## Values of quasiparticle mass enhancement and maximum instantaneous d-shell moment in crystals with the cubic perovskite structure

Here are 9 crystals with the cubic perovskite structure with their quasiparticle mass enhancement and maximum instantaneous d-shell moment. The values were calculated with PBEsol+DMFT, using w2dynamics. The structures were not relaxed with the same method. That step had been done with r2SCAN beforehand. The calculations assume a paramagnet at 600 K. Only the mean atomic mass is not a calculated value here. It is taken from the formula of each crystal.

```
crystal  mass enhancement  mean atomic mass (u)  max. instantaneous moment of a d shell (μB)
SrVO3                1.64                 37.31                                        1.578
YCuO3                1.29                 40.09                                        0.951
BaVO3                1.68                 47.25                                        1.597
BaNbO3               1.24                 55.65                                        1.487
BaMoO3               1.62                 56.26                                        1.809
BaRuO3               2.28                 57.28                                        1.795
NbPbO3               1.20                 69.62                                        1.490
TiPbS3               1.05                 70.25                                        1.463
BaTiSe3              1.06                 84.42                                        1.486
```

BaRuO3 has the largest quasiparticle mass enhancement in the table, at 2.28. The smallest quasiparticle mass enhancement belongs to TiPbS3, at 1.05. On the whole, the quasiparticle mass enhancement goes up with the maximum instantaneous d-shell moment: where the maximum instantaneous d-shell moment is larger, the quasiparticle mass enhancement is mostly larger too. The tendency does not hold for BaMoO3 and BaVO3. Although BaMoO3 has a larger maximum instantaneous d-shell moment (1.809 μB against 1.597 μB), its quasiparticle mass enhancement (1.62) is smaller than that of BaVO3 (1.68). Although BaMoO3 and BaRuO3 hardly differ in maximum instantaneous d-shell moment (1.809 μB, 1.795 μB), they differ clearly in quasiparticle mass enhancement (1.62, 2.28).